Each of the 9 films with (110) faces below is given with its work function and surface energy. These were calculated with LDA in SIESTA.

```
crystal,crystal structure,film,work function (eV),surface energy (J/m²)
MnCoNi2(110),Pmmm,3.9 Å,5.104,2.95
CoNi(110),P4/mmm,10.3 Å,4.908,3.32
AlCo(110),CsCl type,3.9 Å,4.707,2.83
GeSnSb2(110),I-42d,5.7 Å,4.590,0.36
TiRu(110),CsCl type,8.6 Å,4.450,3.09
NbC(110),zinc blende,3.4 Å,4.385,2.54
NbP(110),I4_1md,7.0 Å,3.965,2.70
In(110),bcc,10.5 Å,3.834,0.47
NbO(110),Pm-3m,6.9 Å,2.799,3.13
```

CoNi(110) has the highest surface energy in the table, 3.32 J/m². GeSnSb2(110) has the lowest surface energy, 0.36 J/m². Knowing the work function of a crystal here says little about its surface energy. Averaged over the 3 crystals that contain cobalt, the surface energy is 3.03 J/m². For the others it is 2.05 J/m².